Crystals of two elements: minimum direct gap and volume per atom

We calculated the minimum direct gap and volume per atom of 14 crystals of two elements with RPBE+D3, using GPAW 26.7.0. The table collects the results. Unlike the other columns, the mean atomic mass is taken from the formula alone.

```
crystal    structure  minimum direct gap (eV)  volume per atom (Å³)  mean atomic mass (u)
InSe             R3m                     0.30                 30.18                    97
AlSb        wurtzite                     1.06                 29.64                    74
ZnTe        wurtzite                     1.37                 28.79                    96
InP             R-3m                     0.68                 26.24                    73
InP      zinc blende                     0.64                 26.10                    73
GaSe          P6_3mc                     0.78                 25.46                    74
ZnSe     zinc blende                     1.45                 22.81                    72
GaP             R-3m                     1.23                 21.09                    50
Li3Sb       P6_3/mmc                     1.99                 19.05                    36
Li3P        P6_3/mmc                     2.17                 14.09                    13
SiC      zinc blende                     4.54                 10.51                    20
B6Sb            R-3m                     2.44                 10.36                    27
GeO2          rutile                     1.21                  9.75                    35
B6P             R-3m                     2.51                  8.77                    14
```

The volume per atom ranges from 8.77 Å³ for B6P up to 30.18 Å³ for InSe. Crystals with a larger volume per atom mostly have a higher mean atomic mass too. GeO2 and Li3P are one counterexample. The volume per atom of Li3P (14.09 Å³) is larger than that of GeO2 (9.75 Å³), but the mean atomic mass of Li3P (13 u) is lower than that of GeO2 (35 u). InP (R-3m) against GaSe is another exception. InP (R-3m) has the larger volume per atom, 26.24 Å³ against 25.46 Å³, yet its mean atomic mass is lower: 73 u against 74 u. Mean volume per atom: 27.51 Å³ for the 3 crystals that contain indium, 18.21 Å³ for all others.